Results for crystals of space group F-43m: net spin moments per atom

Listed below are 10 crystals of space group F-43m together with their net spin moments per atom, as obtained from calculations with SCAN in VASP 6.6.1. The underlying structures are those obtained from an earlier relaxation with r2SCAN. The mean atomic mass is obtained from the formula of each compound and is therefore not an outcome of the calculations.

| crystal | mean atomic mass (u) | net moment per atom (μB) |
|---|---|---|
| NaVAgF6 | 32.9 | 0.11 |
| Cu6SiO8 | 35.8 | 0.40 |
| V4FeS8 | 39.7 | 0.77 |
| V4GaS8 | 40.8 | 0.38 |
| SrLaTiFeO6 | 42.6 | 0.50 |
| VInAgF6 | 43.1 | 0.11 |
| Mn2AlCo | 48.9 | 2.00 |
| VTlAgF6 | 53.0 | 0.11 |
| V4GaSe8 | 69.6 | 0.39 |
| V4GaTe8 | 99.6 | 0.54 |

The net spin moment per atom and the mean atomic mass do not appear to be related in any systematic way for these crystals. For the rest of the table the mean net spin moment per atom is 0.97 μB, whereas for the 7 crystals that contain vanadium it is 0.34 μB.